# Calculated density, formation energy and volume per atom across crystals that contain carbon

We compute the density, formation energy and volume per atom of 16 crystals that contain carbon with PBEsol, using VASP, and collect the results in the table. The column for mean atomic mass follows directly from each formula and involves no calculation of the crystal.

```
crystal	structure	density (g/cm³)	mean atomic mass (u)	formation energy (eV/atom)	volume per atom (Å³)
MgBeC4	Cmmm	2.04	13.6	0.68	11.013
Na6SeC	P-6m2	2.12	28.6	0.15	22.451
Si8Sn5C	R3m	4.22	59.3	0.39	23.319
Si3SnPbC3	P3m1	5.87	55.8	0.42	15.786
ZrTiC2	P4/nmm	5.92	40.8	-0.85	11.437
Cr4GaSiC2	P-6m2	6.51	41.2	-0.23	10.518
GePb3C2	Cm	8.95	119.7	1.17	22.222
TaNb3C4	Pmmm	9.58	63.5	-0.65	10.997
Zr2Hf2CN3	C2/m	10.44	74.2	-1.77	11.800
TiTa2C3	P-3m1	11.60	74.3	-0.79	10.639
Nb3W3C5	Cm	11.74	80.9	-0.32	11.450
ZrWC	P4_2/mcm	12.17	95.7	0.04	13.056
TiTa5C6	P-3m1	13.12	85.4	-0.73	10.807
Hf5C4N	R-3m	13.14	95.5	-1.26	12.058
Hf5CN4	R-3m	13.86	96.0	-1.81	11.510
Hf2Ta3C5	I4/mmm	13.96	96.0	-0.82	11.418
```

At 13.96 g/cm³, the density of Hf2Ta3C5 exceeds that of every other crystal here, and at 2.04 g/cm³, the density of MgBeC4 falls below all the rest. Crystals with a higher density mostly have a higher mean atomic mass as well.

One exception involves TiTa5C6 and GePb3C2. The density of TiTa5C6 is higher (13.12 g/cm³ against 8.95 g/cm³), but its mean atomic mass is lower (85.4 u against 119.7 u). GePb3C2 is the less dense of the two although its atoms are heavier. The reason is that they take up more room, with a volume per atom of 22.222 Å³ against 10.807 Å³ for TiTa5C6.